A table of Poisson's ratio, density, shear modulus and Debye temperature for crystals of space group R3

The table below lists 8 crystals of space group R3 with their Poisson's ratio, density, shear modulus and Debye temperature, all of them calculated with PET-OMAD-S in UPET.

| crystal | Poisson's ratio | density (g/cm³) | shear modulus (GPa) | elastic Debye temperature (K) |
|---|---|---|---|---|
| Pt4As7N | 0.29 | 10.78 | 70.45 | 331 |
| Ru3MoGe4 | 0.29 | 9.99 | 86.93 | 404 |
| Co3PtSi4 | 0.34 | 8.79 | 82.59 | 455 |
| Pd4TeSe7 | 0.39 | 7.67 | 20.52 | 203 |
| Co3PdSi4 | 0.32 | 7.24 | 90.02 | 523 |
| Co3NiSi4 | 0.29 | 6.78 | 109.53 | 607 |
| Al3GaO6 | 0.26 | 4.63 | 133.34 | 858 |
| Li7BiO6 | 0.22 | 4.27 | 56.87 | 561 |

Al3GaO6 comes out with the highest Debye temperature in the table, 858 K, while Pd4TeSe7 has the lowest, 203 K. Looking across the table, a higher Debye temperature tends to come with a lower density.

Compare Ru3MoGe4 with Pd4TeSe7. The Debye temperature is higher for Ru3MoGe4 (404 K against 203 K), but the density of Ru3MoGe4 is higher (9.99 g/cm³ against 7.67 g/cm³). Take Co3NiSi4 607 K, Co3PdSi4 523 K, Co3PtSi4 455 K: only one element changes, down its group, and the Debye temperature drops steadily along the way.